This table covers 6 tin-doped crystals that contain nitrogen. For each one it gives the distance to the site's neighbours, maximum gap near the Fermi level, change in volume per atom and substitution energy. We calculated these with PBE, using the unnamed code.

| crystal | crystal structure | defect | mean distance to neighbours (Å) | max. gap near the Fermi level (eV) | change in volume (%) | substitution energy (eV) |
|---|---|---|---|---|---|---|
| AlGaB4N6 | Cm | Sn-doped, cell of 72 atoms | 2.024 | 2.678 | 1.9 | 7.983 |
| InAlN2 | I-42d | Sn-doped, cell of 32 atoms | 2.147 | 1.176 | 0.7 | 0.927 |
| ScAl2In3N6 | P31m | Sn-doped, cell of 36 atoms | 2.096 | 1.163 | 0.5 | 0.748 |
| ScAlIn2N4 | P2/m | Sn-doped, −1% biaxial strain in the (001) plane, cell of 32 atoms | 2.228 | 0.888 | 0.7 | 0.944 |
| V3Bi3N8 | Pm | Sn-doped, cell of 28 atoms | 2.081 | 0.680 | 1.1 | 3.983 |
| ScAlN2 | P-3m1 | Sn-doped, cell of 48 atoms | 2.208 | 0.517 | 0.3 | 5.287 |

Sn-doped AlGaB4N6 has the largest change in volume per atom in the table, at 1.9 %. Sn-doped ScAlN2 has the smallest change in volume per atom, at 0.3 %. There is a trend in the table. Crystals with a larger distance to the site's neighbours tend to have a smaller change in volume per atom. Compare Sn-doped ScAlIn2N4 with Sn-doped ScAl2In3N6. The distance to the site's neighbours is larger for Sn-doped ScAlIn2N4 (2.228 Å) than for Sn-doped ScAl2In3N6 (2.096 Å). But the change in volume per atom of Sn-doped ScAlIn2N4 (0.7 %) is larger than that of Sn-doped ScAl2In3N6 (0.5 %). We split the table into two groups. The 3 crystals that contain scandium have a mean change in volume per atom of 0.5 %. The others average 1.2 %. All defects here are neutral. The energies assume that atoms are exchanged with the pure elements.